This entry covers 8 films that contain phosphorus. Their surface energy, electron affinity, band gap and ionisation energy come from PBEsol calculations run in SIESTA.

| crystal | crystal structure | film | surface energy (J/m²) | electron affinity (eV) | band gap (eV) | ionisation energy (eV) |
|---|---|---|---|---|---|---|
| InBAsP(100) | Pmn2_1 | 7.4 Å | 0.692 | 4.07 | 1.13 | 5.20 |
| AlIn2P3(010) | Imm2 | 18.2 Å | 0.743 | 3.96 | 1.17 | 5.12 |
| AlP(10-10) | wurtzite | 13.5 Å | 0.905 | 3.95 | 1.64 | 5.59 |
| Ga4InP5(11-20) | R3m | 5.9 Å | 0.871 | 4.87 | 0.38 | 5.25 |
| B4PN3(010) | Cm | 6.5 Å | 1.055 | 4.33 | 0.76 | 5.08 |
| AlGaSbP(11-20) | P3m1 | 4.1 Å | 0.497 | 3.77 | 1.57 | 5.34 |
| Zn2PI(11-20) | P3m1 | 6.0 Å | 0.417 | 3.22 | 2.17 | 5.39 |
| InP(110) | zinc blende | 22.8 Å | 0.726 | 4.03 | 1.02 | 5.05 |

As a rule, the band gap goes down as the electron affinity goes up, though not in every case. InBAsP(100) and InP(110) go against this: InBAsP(100) has an electron affinity of 4.07 eV and InP(110) one of 4.03 eV, but the band gap is 1.13 eV for InBAsP(100) and 1.02 eV for InP(110), so that of InBAsP(100) is larger.

Splitting the table helps here: 4 crystals contain indium, with a mean band gap of 0.92 eV, against 1.53 eV for the others. The largest band gap belongs to Zn2PI(11-20), and the smallest to Ga4InP5(11-20).